In what follows, 10 germanium-doped crystals are compared by their maximum atomic spin moment and maximum gap near the Fermi level, all calculated with PBE in CP2K. Before these calculations, the structures were relaxed with another method, PBEsol.

```
crystal	crystal structure	defect	max. spin moment of an atom (μB)	max. gap near the Fermi level (eV)
K4HgAsP	R3m	Ge-doped, cell of 28 atoms	0.72	0.4
YScAl4N6	Cm	Ge-doped, cell of 36 atoms	0.58	1.0
Sc2Al3InN6	P31m	Ge-doped, cell of 36 atoms	0.53	1.1
Ca2NCl	R-3m	Ge-doped, cell of 28 atoms	0.67	1.3
CsRbLiInCl6	F-43m	Ge-doped, cell of 40 atoms	0.33	1.5
ScBO3	R-3c	Ge-doped, cell of 40 atoms	0.61	2.4
HfCdAs2O8	I-4m2	Ge-doped, cell of 36 atoms	0.13	2.7
ScAl2GaO6	R3	Ge-doped, cell of 40 atoms	0.67	2.7
Al2O3	R-3c	Ge-doped, cell of 40 atoms	0.69	3.4
Li2PNO2	Cmc2_1	Ge-doped, cell of 36 atoms	0.39	5.3
```

The maximum gap near the Fermi level ranges from 0.4 eV for Ge-doped K4HgAsP to 5.3 eV for Ge-doped Li2PNO2. No clear connection between the maximum gap near the Fermi level and the maximum atomic spin moment appears in these data.